# Calculated mean nearest-neighbour distance and formation energy of crystals that contain platinum

Using VASP 6.6.1 at the PBEsol level, we obtain the mean nearest-neighbour distance and formation energy for 17 crystals that contain platinum. The table below summarizes them. The calculations do not produce the mean atomic mass. We obtain it from the formula.

| crystal | structure | mean atomic mass (u) | mean nearest-neighbour distance (Å) | formation energy (eV/atom) |
|---|---|---|---|---|
| CoNiPtSi3 | Pmm2 | 66 | 2.318 | −0.4178 |
| Ta3Nb3GaPt | R3 | 136 | 2.619 | −0.2981 |
| Pd3Pt2RuSi3 | Pm | 99 | 2.407 | −0.6347 |
| Pt4Se3S5 | Cm | 98 | 2.402 | −0.4073 |
| NiPdPt6Si8 | Cm | 98 | 2.395 | −0.7067 |
| HfPt8Mo | P-1 | 184 | 2.744 | −0.5181 |
| MnNi3PdPt3 | P4mm | 115 | 2.535 | −0.0965 |
| NiPd3Pt2Si2Ge | Pm | 100 | 2.405 | −0.6634 |
| Pt3Ir5WMo7 | Pm | 150 | 2.696 | −0.3710 |
| In7Pt3 | Im-3m | 139 | 2.777 | −0.4393 |
| TiCuPtMo9 | P4mm | 98 | 2.702 | 0.1101 |
| ScPt5 | P6/mmm | 170 | 2.689 | −0.4686 |
| TiPtSn2Se8 | C2/m | 93 | 2.547 | −0.5053 |
| PtRu7 | P-6m2 | 113 | 2.620 | 0.0043 |
| Co2Pt5IrSi8 | Cm | 94 | 2.340 | −0.7469 |
| Ti3CoPt2Si2Ge | Amm2 | 80 | 2.414 | −0.8975 |
| Cu3AgPt2 | P3m1 | 115 | 2.594 | −0.0639 |

Crystals with a higher mean atomic mass mostly have a larger mean nearest-neighbour distance as well. MnNi3PdPt3 and TiCuPtMo9 depart from the trend. With a mean atomic mass of 115 u, MnNi3PdPt3 exceeds TiCuPtMo9 (98 u), yet the mean nearest-neighbour distance of MnNi3PdPt3, 2.535 Å, is smaller than that of TiCuPtMo9, 2.702 Å. Likewise, NiPdPt6Si8 reaches a higher mean atomic mass than Ti3CoPt2Si2Ge (98 u versus 80 u) and still has a smaller mean nearest-neighbour distance, with 2.395 Å against 2.414 Å. The mean nearest-neighbour distance spans a range from 2.318 Å for CoNiPtSi3 to 2.777 Å for In7Pt3.